The data set covers 11 films with (110) faces. For each of them the electron affinity and minimum direct gap were calculated in CP2K with PBEsol, and the results are listed in the table.

| crystal | crystal structure | film | electron affinity (eV) | minimum direct gap (eV) |
|---|---|---|---|---|
| YAsO4(110) | I4_1/amd | 10.0 Å | 4.47 | 3.19 |
| Ba2LiReO6(110) | Fm-3m | 5.7 Å | 3.20 | 2.49 |
| AlGa2Sb3(110) | C222_1 | 11.6 Å | 4.05 | 0.53 |
| PbS(110) | rock salt | 4.2 Å | 3.04 | 1.86 |
| SiGe(110) | zinc blende | 13.8 Å, H-capped | 3.54 | 0.94 |
| Y2ScInN4(110) | P4mm | 7.1 Å | 2.54 | 1.04 |
| Ga5As3P2(110) | – | 10 Å, P at the surface | 4.47 | 1.02 |
| InSb(110) | – | 9 Å, Sb at the surface | 3.79 | 0.81 |
| Li3Ag2I5(110) | – | 10 Å, Ag at the surface | 4.18 | 1.66 |
| LiAsSe2(110) | C2/m | 16.3 Å | 4.95 | 0.24 |
| SiGeO4(110) | I4_1md | 8.6 Å | 5.67 | 2.95 |

The minimum direct gap ranges from 0.24 eV for LiAsSe2(110) up to 3.19 eV for YAsO4(110). No clear trend connects the minimum direct gap with the electron affinity here.